## Computed work function and density of states near the Fermi level across films with (100) faces

For 7 films with (100) faces, work function and density of states near the Fermi level were computed with PySCF at the RPBE level and are collected below. Geometry relaxation had been carried out with PBE before these calculations.

| crystal | crystal structure | film | work function (eV) | DOS within 0.2 eV of the Fermi level (states/eV per atom) |
|---|---|---|---|---|
| WSiGe(100) | I4mm | 8.2 Å | 4.7 | 0.55 |
| Au3Bi(100) | Pmmn | 7.0 Å | 4.4 | 0.44 |
| LaIrSi3(100) | I4mm | 4.3 Å | 4.1 | 0.65 |
| PdBi2(100) | I4/mmm | 5.0 Å | 3.9 | 0.56 |
| PtSi(100) | Pnma | 11.3 Å | 5.0 | 0.29 |
| TaAl3(100) | I4/mmm | 3.9 Å | 4.2 | 1.01 |
| Ag3Sn(100) | Pmmn | 4.9 Å | 4.2 | 0.54 |

With 1.01 states/eV per atom, the density of states near the Fermi level of TaAl3(100) is the highest in the set. At the other end, PtSi(100) has 0.29 states/eV per atom. In general, density of states near the Fermi level falls as work function rises in this set. Compared with PdBi2(100), TaAl3(100) has a larger work function (4.2 eV versus 3.9 eV) and yet a higher density of states near the Fermi level (1.01 states/eV per atom versus 0.56 states/eV per atom).